Using GPAW 26.7.0 at the LDA level, we calculated the maximum gap near the Fermi level and change in volume per atom of 6 zinc-doped crystals. The results are tabulated below.

```
crystal,crystal structure,defect,max. gap near the Fermi level (eV),change in volume (%)
Al2InN3,Cmc2_1,"Zn-doped, cell of 24 atoms",1.959,0.9
NaLi3S2,Fd-3m,"Zn-doped, cell of 24 atoms",1.533,-0.1
GaP,R3m,"Zn-doped, +1.6% biaxial strain in the (111) plane, cell of 32 atoms",0.797,-0.3
GaCuSe2,I-42d,"Zn-doped, cell of 32 atoms",0.247,-0.5
Al3BAs4,R3m,"Zn-doped, cell of 32 atoms",0.387,-0.7
AgAuF4,I4/mcm,"Zn-doped, cell of 24 atoms",0.578,-4.4
```

Crystals with a larger change in volume per atom generally have a larger maximum gap near the Fermi level as well, although the trend is not without exceptions. Compare Zn-doped GaCuSe2 with Zn-doped AgAuF4: the former has the larger change in volume per atom, at -0.5 % against -4.4 %, but its maximum gap near the Fermi level of 0.247 eV is smaller than the 0.578 eV of Zn-doped AgAuF4. At 0.9 %, the change in volume per atom of Zn-doped Al2InN3 is the largest in the set. At the other end, Zn-doped AgAuF4 has a change in volume per atom of -4.4 %.